Calculated elastic constant C44, mean nearest-neighbour distance and elastic constant C33 of crystals that contain palladium

The table lists the elastic constant C44, mean nearest-neighbour distance and elastic constant C33 of 10 crystals that contain palladium, calculated with MACE-MPA-0 in MACE 0.3.16.

| crystal | structure | C44 (GPa) | mean nearest-neighbour distance (Å) | C33 (GPa) |
|---|---|---|---|---|
| PdS | P4_2/mmc | 13.8 | 2.36 | 226.4 |
| Ti4CuPd | P4/mmm | 26.9 | 2.61 | 94.9 |
| CuPdSn | I4/mmm | 35.9 | 2.68 | 139.1 |
| SrZrPd4Si4 | P4mm | 37.8 | 2.55 | 153.0 |
| Co2PdRu2Si10 | R3m | 44.4 | 2.37 | 219.3 |
| Mg3Cu8Pd | P-4m2 | 50.9 | 2.58 | 140.9 |
| NiPd2PtSi4 | P4mm | 69.3 | 2.42 | 346.2 |
| HfCoPdSi2 | I-4m2 | 74.9 | 2.44 | 332.5 |
| Co3Pd2 | R-3m | 81.6 | 2.56 | 365.1 |
| FePd6Pt | P4/mmm | 96.7 | 2.73 | 229.6 |

As a rule, the elastic constant C33 is higher for the crystals whose elastic constant C44 is higher. Mg3Cu8Pd departs from the tendency relative to PdS: a higher elastic constant C44 (50.9 GPa against 13.8 GPa) with a lower elastic constant C33 (140.9 GPa against 226.4 GPa). The elastic constant C44 is highest for FePd6Pt, at 96.7 GPa, and lowest for PdS, at 13.8 GPa.